The values below were calculated, not measured. They cover minimum optical phonon frequency and lattice parameter a for 9 crystals of space group P6_3/mmc and were obtained with r2SCAN+D4 in the unnamed code.

| crystal | min. optical phonon at Γ (cm⁻¹) | a (Å) |
|---|---|---|
| LiAlS2 | -162 | 3.55 |
| AlAuS2 | 33 | 3.52 |
| AlN | 275 | 3.28 |
| InSe | 16 | 4.03 |
| GaTe | 16 | 4.07 |
| GaN | -369 | 3.29 |
| GaSe | 17 | 3.76 |
| GaS | 22 | 3.58 |
| AlAgS2 | 13 | 3.51 |

In minimum optical phonon frequency, the table spanned -369 cm⁻¹ (GaN) to 275 cm⁻¹ (AlN). No clear relation between lattice parameter a and minimum optical phonon frequency was found in this table. Down the group (GaS 22 cm⁻¹, GaSe 17 cm⁻¹, GaTe 16 cm⁻¹), the minimum optical phonon frequency went down step by step.

The phonon frequencies in the table were recorded with imaginary modes given as negative values. A negative value therefore indicated that the structure was unstable in this form.